Computed values of electron–phonon coupling constant, formation energy and phonon-limited resistivity at 300 K for crystals of space group C222 that contain germanium

This table gives calculated values of the electron–phonon coupling constant, formation energy and phonon-limited resistivity at 300 K for 10 crystals of space group C222 that contain germanium, with every calculation done in the unnamed code at the r2SCAN level.

| crystal | electron–phonon coupling λ | formation energy (eV/atom) | resistivity from phonons at 300 K (μΩ cm) |
|---|---|---|---|
| TaW2Ge6 | 0.486 | 0.08 | 66.5 |
| TaV2Ge6 | 0.790 | -0.14 | 74.1 |
| TaNb2Ge6 | 0.688 | -0.29 | 54.2 |
| Ti2VGe6 | 0.298 | -0.30 | 22.6 |
| Ti2TaGe6 | 0.301 | -0.34 | 19.0 |
| Ti2NbGe6 | 0.302 | -0.38 | 20.3 |
| Ti2VSi4Ge2 | 0.248 | -0.41 | 15.7 |
| Ti2MoSi4Ge2 | 0.258 | -0.42 | 18.7 |
| Ti2TaSi4Ge2 | 0.263 | -0.43 | 14.3 |
| Ti2NbSi4Ge2 | 0.267 | -0.46 | 15.1 |

At 0.08 eV/atom, the formation energy of TaW2Ge6 is the highest in the table, whereas Ti2NbSi4Ge2 has the lowest formation energy, with -0.46 eV/atom. Crystals with a higher phonon-limited resistivity at 300 K tend to have a higher formation energy as well, although this is a general tendency and not a strict rule. An example that breaks the trend is TaV2Ge6, whose phonon-limited resistivity at 300 K of 74.1 μΩ cm is higher than the 66.5 μΩ cm of TaW2Ge6, but whose formation energy of -0.14 eV/atom is lower than the 0.08 eV/atom of TaW2Ge6. The series Ti2VSi4Ge2 -0.41 eV/atom, Ti2NbSi4Ge2 -0.46 eV/atom, Ti2TaSi4Ge2 -0.43 eV/atom shows no steady trend in formation energy as one element is replaced by the next one down its group. Taking only the 7 crystals that contain titanium, the mean formation energy is -0.39 eV/atom, while for the remaining crystals it is -0.12 eV/atom.